## Computed density of states near the Fermi level, volume per atom and density for crystals that contain nitrogen

The density of states near the Fermi level, volume per atom and density of the 10 crystals that contain nitrogen in the following table are calculated values, obtained with PBEsol as implemented in VASP 6.6.1. The mean atomic mass listed in the table is not a result of the calculations but follows directly from the chemical formula.

```
crystal,mean atomic mass (u),DOS within 0.2 eV of the Fermi level (states/eV per atom),volume per atom (Å³),density (g/cm³)
InBi2N3 (Immm),95.80,0.098,15.258,10.426
NbMo3N4 (C2/m),54.60,0.477,9.989,9.076
Hf3S3N2 (P-62m),82.46,0.193,15.411,8.885
Zr3HfCN3 (P3m1),63.27,0.265,11.932,8.806
HfV3N4 (R-3m),48.42,0.701,9.193,8.746
ZrN (WC type),52.62,0.741,12.084,7.230
Zr5C2N3 (C2/m),52.22,0.275,12.192,7.112
ZrV2N3 (Immm),39.19,0.718,9.679,6.723
In5As4N (R3m),88.78,0.097,25.517,5.777
Ti4VC2N3 (R3m),30.85,0.393,9.334,5.487
```

The density of states near the Fermi level is highest for ZrN, at 0.741 states/eV per atom, and lowest for In5As4N, at 0.097 states/eV per atom. In general, a higher mean atomic mass goes along with a lower density of states near the Fermi level in this set. This is not without exceptions. ZrN, whose mean atomic mass of 52.62 u is higher than that of Ti4VC2N3 (30.85 u), has a density of states near the Fermi level of 0.741 states/eV per atom, which is higher than the 0.393 states/eV per atom of Ti4VC2N3. The comparison of NbMo3N4 with Zr5C2N3 yields an exception too, because the mean atomic mass of NbMo3N4 is higher (54.60 u against 52.22 u) and yet its density of states near the Fermi level is higher, 0.477 states/eV per atom as opposed to 0.275 states/eV per atom for Zr5C2N3. Similar mean atomic masses, 52.62 u for ZrN and 52.22 u for Zr5C2N3, go here with distinctly different densities of states near the Fermi level, 0.741 states/eV per atom and 0.275 states/eV per atom.